Below are the bulk modulus, density, mean nearest-neighbour distance and Young's modulus for 10 crystals of space group Cmmm. All values come from PET-OMat-S calculations that I ran in UPET 0.3.1.

```json
[
  {"crystal": "MnZn6", "bulk modulus (GPa)": 74, "density (g/cm³)": 6.9, "mean nearest-neighbour distance (Å)": 2.6285, "Young's modulus (GPa)": 102.72},
  {"crystal": "MnFe2Co", "bulk modulus (GPa)": 162, "density (g/cm³)": 8.3, "mean nearest-neighbour distance (Å)": 2.4441, "Young's modulus (GPa)": 204.13},
  {"crystal": "RuMo3Si8", "bulk modulus (GPa)": 166, "density (g/cm³)": 5.5, "mean nearest-neighbour distance (Å)": 2.5004, "Young's modulus (GPa)": 271.28},
  {"crystal": "Al3Ni2Ru", "bulk modulus (GPa)": 171, "density (g/cm³)": 6.6, "mean nearest-neighbour distance (Å)": 2.5056, "Young's modulus (GPa)": 208.21},
  {"crystal": "Ti6Co2NiW3", "bulk modulus (GPa)": 171, "density (g/cm³)": 9.5, "mean nearest-neighbour distance (Å)": 2.6451, "Young's modulus (GPa)": 152.82},
  {"crystal": "TaV4RuO12", "bulk modulus (GPa)": 202, "density (g/cm³)": 5.8, "mean nearest-neighbour distance (Å)": 1.9516, "Young's modulus (GPa)": 250.63},
  {"crystal": "TaNbMo2", "bulk modulus (GPa)": 215, "density (g/cm³)": 11.4, "mean nearest-neighbour distance (Å)": 2.7711, "Young's modulus (GPa)": 162.57},
  {"crystal": "Ag2Ir3Ru5", "bulk modulus (GPa)": 234, "density (g/cm³)": 14.6, "mean nearest-neighbour distance (Å)": 2.6846, "Young's modulus (GPa)": 283.86},
  {"crystal": "NbWMo2", "bulk modulus (GPa)": 241, "density (g/cm³)": 11.8, "mean nearest-neighbour distance (Å)": 2.7396, "Young's modulus (GPa)": 256.90},
  {"crystal": "HfTi2CrN4", "bulk modulus (GPa)": 264, "density (g/cm³)": 8.0, "mean nearest-neighbour distance (Å)": 2.1257, "Young's modulus (GPa)": 359.89}
]
```

I find the highest bulk modulus for HfTi2CrN4, 264 GPa, and the lowest bulk modulus for MnZn6, 74 GPa. Crystals with a higher Young's modulus tend to have a higher bulk modulus as well, though not in every case. I find that RuMo3Si8 and TaNbMo2 break the tendency. RuMo3Si8 has the higher Young's modulus (271.28 GPa to 162.57 GPa), while its bulk modulus, 166 GPa, is lower than that of TaNbMo2, 215 GPa.

I cannot judge from these calculations whether each of these crystals can be made. Some exist only as calculated structures on paper.